Crystals that contain potassium: maximum atomic spin moment and volume per atom

The maximum atomic spin moment and volume per atom of 13 crystals that contain potassium follow. They were calculated with VASP, using PBE+U.

| crystal | max. spin moment of an atom (μB) | volume per atom (Å³) |
|---|---|---|
| CsK2Gd3F12 (Cm) | 6.84 | 16.7 |
| K2Mn3O4 (C2/c) | 4.51 | 16.4 |
| Rb2KFeF5 (P4/mbm) | 3.77 | 20.5 |
| K2FeC2O6 (Fdd2) | 3.73 | 16.0 |
| CsK2CrF6 (Fm-3m) | 2.92 | 20.9 |
| K3Mn2O2F7 (C2/c) | 2.82 | 15.6 |
| K2Co3SnF12 (R-3m) | 2.79 | 17.0 |
| KCrTlO3 (Cmcm) | 2.04 | 18.8 |
| K2VNiF7 (Imma) | 1.91 | 15.1 |
| Cs4K2Ni2O5 (C2/m) | 1.60 | 23.5 |
| K2Y2V3O10 (I4/mmm) | 1.01 | 12.8 |
| KVPbO4 (Pnma) | 0.00 | 17.3 |
| KV4Bi5O18 (Cm) | 0.00 | 14.7 |

Compare CsK2Gd3F12 and K2Co3SnF12. Volume per atom: 16.7 Å³ and 17.0 Å³. Maximum atomic spin moment: 6.84 μB and 2.79 μB. Similar volume per atom, different maximum atomic spin moment. Sorting by volume per atom gives no clear order in the maximum atomic spin moment. Split the table. The 4 crystals that contain vanadium average 0.73 μB in maximum atomic spin moment. The others average 3.45 μB.